Table of band gaps for crystals that contain indium

For 12 crystals that contain indium, we calculated the band gaps with HSE06, using VASP, and gathered the results in the table. The crystal structures were relaxed beforehand with r2SCAN, a different method from the one used for these values. Mean atomic masses need no calculations of this kind, since the formula fixes them.

| crystal | band gap (eV) | mean atomic mass (u) |
|---|---|---|
| GaInCdSe4 (P222) | 1.80 | 88 |
| InP (P4_2/mnm) | 1.52 | 73 |
| Al2Ga5In3Sb10 (Pm) | 0.70 | 98 |
| Al3InSb4 (I-42m) | 1.58 | 85 |
| Sc3In2N5 (C2/m) | 2.82 | 43 |
| Hf2InPt2Sb (I-42d) | 1.20 | 164 |
| GaIn5As6 (Cm) | 0.41 | 91 |
| InCu3 (Cu3Au type) | 0.00 | 76 |
| In4Sb2AsP (P3m1) | 0.00 | 101 |
| AlGaInAs3 (Imm2) | 1.32 | 73 |
| In2SbAs (P4/nmm) | 0.00 | 107 |
| ScIn2N3 (Immm) | 1.81 | 53 |

The 4 crystals that contain arsenic have a mean band gap of 0.43 eV, compared with 1.43 eV for the rest. A larger band gap mostly comes with a lower mean atomic mass. Compare Hf2InPt2Sb with InCu3. Hf2InPt2Sb has a larger band gap, 1.20 eV against 0.00 eV, and still its mean atomic mass, at 164 u, is higher than that of InCu3, at 76 u. Not all of these crystals are necessarily real. Calculations of this kind do not show which ones can be made, and a few exist only on paper.